### Volume per atom and density in crystals that contain bismuth

For 17 crystals that contain bismuth, volume per atom and density were calculated with vdW-DF-C09, using SIESTA 5.4.2. The table gives the results. The formula alone gives the mean atomic mass. It is not an output of the calculations.

| crystal | mean atomic mass (u) | volume per atom (Å³) | density (g/cm³) |
|---|---|---|---|
| In3Au8Bi (P-6m2) | 177.4 | 19.68 | 14.97 |
| La4Bi3 (I-43d) | 168.9 | 33.36 | 8.41 |
| Ba4Bi3 (I-43d) | 168.0 | 41.11 | 6.79 |
| BiSe (P-3m1) | 144.0 | 29.67 | 8.06 |
| BiSbTe3 (R3m) | 142.7 | 33.56 | 7.06 |
| BiSbTe4 (C2/m) | 140.2 | 32.38 | 7.19 |
| BiSbTe2Se (R3m) | 133.0 | 31.52 | 7.01 |
| In2Ni3Bi2 (C2/m) | 117.7 | 19.14 | 10.21 |
| Bi4Se3SCl4 (Pm) | 103.9 | 26.65 | 6.47 |
| FeMoBiP (Pm) | 97.9 | 16.64 | 9.77 |
| LiBiSe2 (R-3m) | 93.5 | 23.72 | 6.54 |
| CuBiS2 (Amm2) | 84.2 | 20.13 | 6.94 |
| LiBiS2 (P4/mmm) | 70.0 | 21.71 | 5.35 |
| Sc2BiSbS4 (C2) | 68.6 | 23.85 | 4.78 |
| Li3Bi (P6_3/mmc) | 57.4 | 21.25 | 4.49 |
| Mg10GeBi (C2) | 43.7 | 22.64 | 3.21 |
| Mg10GaBi (C2) | 43.5 | 22.69 | 3.18 |

Sorting by mean atomic mass brings out a trend. A higher mean atomic mass generally means a higher density. Against the trend, Ba4Bi3 has a higher mean atomic mass than FeMoBiP, 168.0 u against 97.9 u, and a density that is lower, 6.79 g/cm³ against 9.77 g/cm³.

More room per atom explains why Ba4Bi3 falls below FeMoBiP in density. The volume per atom is 41.11 Å³ for Ba4Bi3 and 16.64 Å³ for FeMoBiP. With density equal to mean atomic mass over volume per atom, this outweighs the heavier atoms of Ba4Bi3. 14.97 g/cm³ for In3Au8Bi is the highest density listed. The lowest is 3.18 g/cm³, for Mg10GaBi.